Crystals that contain rubidium and their computed volume per atom and density

For 10 crystals that contain rubidium I ran r2SCAN calculations in VASP. The table shows the resulting volume per atom and density. I didn't compute the mean atomic mass. It is simply worked out from the formula.

\begin{tabular}{lrrr}
\hline
crystal & volume per atom (Å³) & density (g/cm³) & mean atomic mass (u) \\
\hline
RbK2BiI6 (Fm-3m) & 54.48 & 3.46 & 113.4 \\
CsRbSnI5F (Imm2) & 43.60 & 4.19 & 110.1 \\
Rb2IBr (P4/mmm) & 46.51 & 3.37 & 94.4 \\
Rb2PtSi2 (P-3m1) & 40.77 & 3.44 & 84.4 \\
RbTlO2 (R-3m) & 16.88 & 7.92 & 80.5 \\
Cs2RbBiF6 (Fm-3m) & 23.60 & 4.74 & 67.4 \\
Rb2ZnPtCl6 (P-3m1) & 25.81 & 4.14 & 64.4 \\
Rb2SbCl6 (Fm-3m) & 29.35 & 3.18 & 56.2 \\
CsRb6Na5O12 (Pmm2) & 18.83 & 3.50 & 39.7 \\
RbN2 (I4/mmm) & 21.41 & 2.93 & 37.8 \\
\hline
\end{tabular}

RbK2BiI6 has the largest volume per atom in the table at 54.48 Å³, and RbTlO2 has the smallest volume per atom at 16.88 Å³. In general, the volume per atom and the mean atomic mass go up together here. Where the volume per atom is larger, the mean atomic mass tends to be higher too. I'd point to Rb2SbCl6 and RbTlO2 as one exception. The volume per atom is 29.35 Å³ for Rb2SbCl6 and 16.88 Å³ for RbTlO2, while the mean atomic mass is 56.2 u for Rb2SbCl6 and 80.5 u for RbTlO2, so the mean atomic mass of Rb2SbCl6 is lower despite its larger volume per atom. I get a mean volume per atom of 48.20 Å³ for the 3 crystals that contain iodine and 25.24 Å³ for all others.